Below are 8 crystals that contain scandium, each with its mean nearest-neighbour distance and density of states near the Fermi level as calculated with PW91 in VASP.

```
crystal,structure,mean nearest-neighbour distance (Å),DOS within 0.2 eV of the Fermi level (states/eV per atom)
ScPt,CsCl type,2.86,0.6
ScB2,P6/mmm,2.05,0.3
ScTe,NiAs type,2.96,0.8
ScNbFe2Mo2,Imm2,2.64,1.1
ScHgC2,P4/nmm,1.84,0.4
ScSe,NiAs type,2.75,0.7
ScNb2,P6_3/mmc,2.82,1.2
ScAgC2,P4/nmm,1.81,0.2
```

ScAgC2 marks the lower end of the mean nearest-neighbour distance values with 1.81 Å, and ScTe the upper end with 2.96 Å. In general, the density of states near the Fermi level rises with the mean nearest-neighbour distance, although not in every case.

The tendency does not hold between ScPt and ScNbFe2Mo2: the mean nearest-neighbour distance is 2.86 Å for ScPt and 2.64 Å for ScNbFe2Mo2, but the density of states near the Fermi level is 0.6 states/eV per atom for ScPt and 1.1 states/eV per atom for ScNbFe2Mo2, so ScPt has the lower density of states near the Fermi level. For ScPt and ScNb2, the density of states near the Fermi level differs clearly (0.6 states/eV per atom and 1.2 states/eV per atom), although the mean nearest-neighbour distance is nearly the same (2.86 Å and 2.82 Å).